# Crystals of space group I4/mmm: formation energy and density of states near the Fermi level

We calculated the formation energy and density of states near the Fermi level of 8 crystals of space group I4/mmm with PBE, using VASP, and collected the results in the table. The mean atomic mass column needs no calculation of the crystal. The formula fixes it.

| crystal | formation energy (eV/atom) | DOS within 0.2 eV of the Fermi level (states/eV per atom) | mean atomic mass (u) |
|---|---|---|---|
| Fe2NiO3 | -0.73 | 0.798 | 36.4 |
| V2Se5 | -0.20 | 0.778 | 71.0 |
| Hf2NbMo2C5 | -0.47 | 0.396 | 70.2 |
| In4Ag | 0.01 | 0.396 | 113.4 |
| SrLi2Si2 | -0.32 | 0.392 | 31.5 |
| Ag4AsI | 0.24 | 0.366 | 105.6 |
| MnAl4Ni | -0.37 | 0.356 | 36.9 |
| Si2As2O | -0.56 | 0.237 | 44.4 |

Compare the formation energy and mean atomic mass columns: a higher formation energy tends to go with a higher mean atomic mass. Not every pair follows this. For SrLi2Si2 and Si2As2O the formation energy is -0.32 eV/atom and -0.56 eV/atom, and the mean atomic mass is 31.5 u and 44.4 u, so SrLi2Si2 has the higher formation energy but the lower mean atomic mass. The formation energy ranges from -0.73 eV/atom for Fe2NiO3 up to 0.24 eV/atom for Ag4AsI.